# Crystals that contain oxygen: volumes per atom

For 18 crystals that contain oxygen, the volumes per atom were calculated with HSE06+D3 using VASP. The results are given in the table. Mean atomic masses were computed from the formula of each crystal and are not results of the calculations.

| crystal | volume per atom (Å³) | mean atomic mass (u) |
|---|---|---|
| Bi2S2O (P4/nmm) | 21.57 | 99.6 |
| TiN2O6F2 (P-3m1) | 11.03 | 19.1 |
| NbBr2O (C2) | 23.41 | 67.2 |
| NiO2 (CdI2 type) | 10.08 | 30.2 |
| ZrWMoO8 (P3m1) | 16.65 | 45.4 |
| BaPb3O4 (Pm) | 19.53 | 102.9 |
| Al2Si4O11 (P-1) | 13.07 | 20.1 |
| Ba3PbO4 (Amm2) | 20.25 | 85.4 |
| TeH2C10O2F4 (P-1) | 12.80 | 18.8 |
| ZrW2O8 (P-3m1) | 16.84 | 53.4 |
| BaPbO2 (Pmc2_1) | 19.63 | 94.1 |
| ZrMo2O8 (P-3m1) | 16.41 | 37.4 |
| CO2 (R-3c) | 15.18 | 14.7 |
| HgO (C2/c) | 17.27 | 108.3 |
| CaCl2O4 (Ccce) | 15.01 | 25.0 |
| Au2C2SN2O (Pm) | 19.18 | 61.8 |
| H4CN2O (Pnma) | 8.16 | 7.5 |
| RuC3Br2O3 (C2/m) | 20.31 | 38.3 |

For most pairs of crystals in the table, the one with the higher mean atomic mass also has the larger volume per atom. One deviation concerns NiO2 and CO2: with 30.2 u against 14.7 u, NiO2 has the higher mean atomic mass, yet its volume per atom, 10.08 Å³, is smaller than the 15.18 Å³ of CO2.

The same deviation occurs for HgO relative to NbBr2O. The higher mean atomic mass belongs to HgO (108.3 u vs. 67.2 u), but its volume per atom is smaller (17.27 Å³ vs. 23.41 Å³). With 23.41 Å³, the volume per atom of NbBr2O is the largest in the set. With 8.16 Å³, that of H4CN2O is the smallest. The 3 crystals that contain nitrogen have a mean volume per atom of 12.79 Å³, compared with 17.20 Å³ for the others.